The following Debye temperature, Poisson's ratio, longitudinal speed of sound and volume per atom values were obtained from unnamed-code calculations with PBEsol. The set comprised 11 crystals that contain lutetium.

```
crystal             elastic Debye temperature (K)  Poisson's ratio  longitudinal speed of sound (km/s)  volume per atom (Å³)
Lu2AlGaB8 (Amm2)                           637.68             0.21                                6.84                  9.78
LuCo4P2 (P4_2/mnm)                         500.76             0.29                                6.28                 11.84
Lu6AlGaO12 (R-3)                           411.15             0.31                                5.48                 12.46
Lu3NbO7 (Pnma)                             430.43             0.27                                5.35                 12.50
LuY3O6 (Cm)                                379.67             0.36                                5.65                 13.06
LaLu2YO6 (Pm)                              327.00             0.36                                4.97                 13.60
NaLuRhSb (F-43m)                           279.16             0.29                                4.10                 18.56
LuS (rock salt)                            293.98             0.31                                4.43                 18.67
LuAu2 (I4/mmm)                             216.37             0.33                                3.43                 19.28
Lu2C (R-3m)                                241.05             0.28                                3.54                 19.93
LuIn3 (Cu3Au type)                         204.14             0.30                                3.29                 23.13
```

In most cases, the crystals with the higher Debye temperature showed the smaller volume per atom. Lu3NbO7 and Lu6AlGaO12 went against this trend. Lu3NbO7 had the higher Debye temperature of the two (430.43 K against 411.15 K), yet its volume per atom was larger: 12.50 Å³ against 12.46 Å³.